The density and effective electron mass of crystals of four elements

For 11 crystals of four elements, the density and effective electron mass were calculated with r2SCAN using VASP, and the results are collected in the table below. Calculations of this kind do not establish whether all of these crystals can be synthesised, and some of them exist only on paper.

```
crystal      structure  density (g/cm³)  electron mass (mₑ)
AlGaCu2Se4      P222_1              5.2               0.124
NaSb3H2O9          P-1              4.5               0.426
LaLu3Y2O9           Cm              7.9               1.090
CsCSN             Pbcm              2.9               1.009
LuScTa2O8           Cm              6.9               1.002
MgZnCd3Te5         R3m              5.3               0.121
Al4In2As3P3         Cm              3.9               0.341
YSc2AlO6         P-6m2              4.1               0.628
KYZr2O6           Amm2              4.8               1.136
Cd2SiGeP4          I-4              4.3               0.259
AlGa2In2P5         R3m              4.1               0.132
```

There is no evident relation in this table between the density of a crystal and its effective electron mass.